Listed below are 11 crystals that contain manganese with their elastic constant C33 and density. All values were calculated with PET-OMat-S in UPET.

| crystal | structure | C33 (GPa) | density (g/cm³) |
|---|---|---|---|
| Sr2MnHgO4 | P4/mmm | 18.63 | 5.80 |
| BaNbMnAs2 | I-4m2 | 76.55 | 6.29 |
| La2MnAlO6 | P4/mmm | 181.34 | 6.50 |
| Mn3ZnTe4 | P-3m1 | 48.58 | 6.54 |
| Mn2Cu2AsP | P4mm | 201.38 | 7.26 |
| Mn2ZnCu | P4/mmm | 102.78 | 7.38 |
| Mn2CoCuSb2 | R3m | 163.17 | 7.47 |
| Mn2CoAgSb2 | R3m | 134.46 | 7.48 |
| Hf2MnZnO6 | R3 | 183.04 | 7.81 |
| HfMnP | P4/nmm | 354.92 | 10.15 |
| MnBe3CdAu3 | R3 | 197.22 | 11.25 |

Where the density is higher, the elastic constant C33 is mostly higher too. Against this tendency, Mn2ZnCu has a higher density than La2MnAlO6 (7.38 g/cm³ against 6.50 g/cm³) and still a lower elastic constant C33 (102.78 GPa against 181.34 GPa). Of all crystals listed, MnBe3CdAu3 has the highest density, at 11.25 g/cm³, and Sr2MnHgO4 the lowest, at 5.80 g/cm³.